**Data set on crystals that contain lead: formation energy and effective electron mass**

The table below lists the formation energy and effective electron mass of 21 crystals that contain lead, as calculated with r2SCAN in VASP.

| crystal | structure | formation energy (eV/atom) | electron mass (mₑ) |
|---|---|---|---|
| RbPb2AsBr2 | P-6m2 | -1.012 | 0.2 |
| GePb3S4 | P4/mmm | -0.514 | 0.2 |
| CdPb2Te3 | P-3m1 | -0.467 | 0.2 |
| CsPbBr3 | cubic perovskite | -1.592 | 0.2 |
| Sr3HfPb2O9 | Cmmm | -2.473 | 0.2 |
| BaSn2PbO6 | P4/mmm | -2.040 | 0.2 |
| HgPbSeS | Pmm2 | -0.289 | 0.3 |
| BaSn2PbO6 | Pmm2 | -2.047 | 0.3 |
| NaPb2BiO6 | P4mm | -1.119 | 0.3 |
| Cs2CdPbBrCl5 | Pmmm | -1.727 | 0.4 |
| Mg4PbSe2S3 | I4mm | -1.333 | 0.4 |
| PbSbAsO6 | P312 | -1.521 | 0.4 |
| Si7PbC8 | P3m1 | -0.014 | 0.4 |
| BeHg2PbTe4 | R3m | -0.192 | 0.4 |
| Pb4Te2SeS | Pm | -0.519 | 0.4 |
| Cs3SrPb2Cl9 | P-3m1 | -2.034 | 0.5 |
| Ag2PbO2 | C2/c | -0.666 | 0.5 |
| BePbS2 | P3m1 | -0.677 | 0.5 |
| ZnSiPbSe4 | I-4 | -0.524 | 0.6 |
| ZnBePbSe3 | P3m1 | -0.634 | 0.6 |
| MoPb2O5 | C2/m | -1.837 | 1.1 |

The lowest formation energy was calculated for Sr3HfPb2O9, -2.473 eV/atom, whereas Si7PbC8 reaches the highest formation energy in the set, -0.014 eV/atom. No clear relation between formation energy and effective electron mass is apparent in this table.